# Table of elastic constant C13, minimum direct gap, elastic constant C33 and elastic constant C12 for crystals that contain tellurium

For 11 crystals that contain tellurium, the elastic constant C13, minimum direct gap, elastic constant C33 and elastic constant C12 given here come from r2SCAN calculations run in the unnamed code.

```
crystal,structure,C13 (GPa),minimum direct gap (eV),C33 (GPa),C12 (GPa)
ZnBe3Te2S2,R3m,32,2.1,149.92,42
Mg2Cd2TeSe3,P3m1,33,1.5,76.15,39
Mg6TeSe5,P3m1,33,2.3,73.11,38
Al3CuP2Te2,P-4m2,55,0.9,102.04,32
Na2Te,P6_3/mmc,11,1.7,26.56,32
HgZnTe2,R3m,28,0.4,81.17,31
CdHgTeS,P-4m2,42,0.1,57.71,29
HgPbTeSe,P3m1,29,0.6,40.64,29
MgCdTe2,P-4m2,33,2.0,48.89,22
Li2CdSiTe4,I-4,24,2.1,38.16,19
KNaAl2Te4,I422,9,2.0,71.33,18
```

The minimum direct gaps span 0.1 eV (CdHgTeS) to 2.3 eV (Mg6TeSe5). In this set, elastic constants C13 and minimum direct gaps vary without any clear connection. For the 3 crystals that contain mercury, the mean minimum direct gap comes to 0.4 eV, while the other crystals give 1.8 eV.